Calculated change in volume per atom and gap between filled and empty levels of point defects in crystals that contain oxygen

For this part of the work we calculated the change in volume per atom and gap between filled and empty levels of 8 point defects in crystals that contain oxygen, using PBEsol as implemented in Quantum ESPRESSO, and the results are collected in the table below.

```
crystal    crystal structure                      defect  change in volume (%)  gap between filled and empty levels (eV)
Li2O            antifluorite  Cd-doped, cell of 48 atoms                   5.9                                     0.233
IClO                     R-3   F-doped, cell of 36 atoms                   3.8                                     0.000
K3TaO8                 I-42m  Rb-doped, cell of 24 atoms                   2.3                                     3.222
ZnAl2O4               spinel                      25% Si                   1.7                                     0.000
MgCdSn2O6                 R3  Sb-doped, cell of 40 atoms                   0.8                                     0.000
CsCuO                   Cmcm                     12.5% F                   0.2                                     0.111
HfO2                  P2_1/c  Ti-doped, cell of 24 atoms                  −1.7                                     2.989
CdO              zinc blende  Al-doped, cell of 32 atoms                  −2.9                                     0.000
```

Within this set, the gap between filled and empty levels does not follow the change in volume per atom in any recognisable way.